**Net spin moment per atom, formation energy and band gap for a set of crystals of space group R-3m**

The table below lists the net spin moment per atom, formation energy and band gap of 6 crystals of space group R-3m, calculated with r2SCAN+rVV10 in the unnamed plane-wave code.

```
crystal   net moment per atom (μB)  formation energy (eV/atom)  band gap (eV)
HfCo3                         0.72                     −0.1191           0.00
BaCoF6                        0.62                     −2.8476           0.83
SrCoF6                        0.62                     −2.8093           0.70
NiBr2                         0.67                     −0.9018           1.66
ZrFe6Ge4                      1.47                     −0.2379           0.00
HfFe3                         1.58                      0.0840           0.00
```

When only the 3 crystals that contain cobalt are considered, the mean net spin moment per atom is 0.65 μB. The rest average 1.24 μB. Net spin moment per atom and formation energy follow each other loosely: the crystals with a larger net spin moment per atom are mostly those with a higher formation energy. Exceptions exist, such as ZrFe6Ge4 compared with HfCo3. The net spin moment per atom of ZrFe6Ge4 (1.47 μB) is larger than that of HfCo3 (0.72 μB), but its formation energy (−0.2379 eV/atom) is lower than −0.1191 eV/atom.